## Poisson's ratio and Young's modulus: calculated values for crystals that contain antimony

Below are the Poisson's ratio and Young's modulus of 11 crystals that contain antimony. Each value was computed with HSE06 in the unnamed code.

```
crystal                Poisson's ratio  Young's modulus (GPa)
AlB2SbAs2 (P3m1)                0.2010                    178
AlB2SbP2 (P3m1)                 0.2032                    199
BaSr3Sb2O (I4mm)                0.2233                     64
BaCa3Sb2O (I4mm)                0.2240                     64
BiSb7 (R3m)                     0.2247                     60
BaSr2CaSb2O (I4mm)              0.2285                     59
BaSrCa2Sb2O (Imm2)              0.2287                     61
ZnSiSbAs (I2_12_12_1)           0.2438                     99
GaIn3Sb2P2 (R3m)                0.2693                     79
InSb2BrO4 (P4/mmm)              0.2889                    105
NiCuPdSb (Pmmm)                 0.3686                    115
```

The Poisson's ratio is highest for NiCuPdSb (0.3686) and lowest for AlB2SbAs2 (0.2010). In this set of crystals, Poisson's ratio and Young's modulus appear to be unrelated.

Whether every crystal listed here can actually be made is not settled by such calculations, and some are known only on paper.